### Calculated band gaps for crystals with the wurtzite structure

For 9 crystals with the wurtzite structure, we calculated the band gaps with RPBE in GPAW, and the results are listed in the table. The crystal structures were relaxed beforehand with a different method, PBEsol. Do not confuse the mean atomic mass with the calculated values. It is taken from the formula.

| crystal | mean atomic mass (u) | band gap (eV) |
|---|---|---|
| InSb | 118.29 | 0.0 |
| CdSe | 95.69 | 0.8 |
| InAs | 94.87 | 0.0 |
| AgCl | 71.66 | 1.4 |
| AlAs | 50.95 | 1.8 |
| AlP | 28.98 | 2.0 |
| LiCl | 21.20 | 6.4 |
| AlN | 20.49 | 4.2 |
| BN | 12.41 | 5.5 |

The series AlN 4.2 eV, AlP 2.0 eV, AlAs 1.8 eV swaps one element for its heavier neighbour in the same group, and the band gap falls throughout. In most cases, going to a crystal with a larger band gap brings a lower mean atomic mass. A counterexample is CdSe, which has a larger band gap than InAs (0.8 eV against 0.0 eV) and still a mean atomic mass that is higher (95.69 u against 94.87 u).